For 12 crystals that contain fluorine I have computed the Young's modulus, elastic constant C11, longitudinal speed of sound and bulk modulus with CHGNet 0.3.0, using the chgnet package. The results are collected in the table below.

\begin{tabular}{lrrrrr}
\hline
crystal & structure & Young's modulus (GPa) & C11 (GPa) & longitudinal speed of sound (km/s) & bulk modulus (GPa) \\
\hline
K2NaScF6 & Fm-3m & 42.53 & 65 & 4.65 & 37 \\
K2NaRhF6 & Fm-3m & 39.14 & 75 & 4.23 & 42 \\
K2NaInF6 & Fm-3m & 41.93 & 66 & 4.15 & 35 \\
CuSnPF & P4/mmm & 40.57 & 72 & 4.12 & 71 \\
Na2NiF6 & Fm-3m & 34.91 & 53 & 4.08 & 37 \\
Ba2Fe2Se2OF2 & I4/mmm & 46.13 & 80 & 3.65 & 51 \\
K2NiF6 & Fm-3m & 26.97 & 37 & 3.50 & 23 \\
CsSnF3 & cubic perovskite & 29.58 & 59 & 3.05 & 29 \\
K2SnF6 & P-3m1 & 15.71 & 36 & 2.84 & 20 \\
Rb2SnF6 & P-3m1 & 21.74 & 34 & 2.72 & 19 \\
Cs2SnF6 & P-3m1 & 19.32 & 31 & 2.60 & 20 \\
CsRbSiF6 & F-43m & 13.94 & 22 & 2.52 & 15 \\
\hline
\end{tabular}

- There is a tendency, though not a strict one, for the Young's modulus to increase with the elastic constant C11.
- Consider K2NaRhF6 and K2NaScF6. The elastic constant C11 is 75 GPa for K2NaRhF6 and 65 GPa for K2NaScF6, so K2NaRhF6 has the higher elastic constant C11. Its Young's modulus, however, is lower: 39.14 GPa, as against 42.53 GPa.
- Averaged over the 3 crystals that contain caesium, the Young's modulus is 20.95 GPa. For the remaining crystals the mean is 34.40 GPa.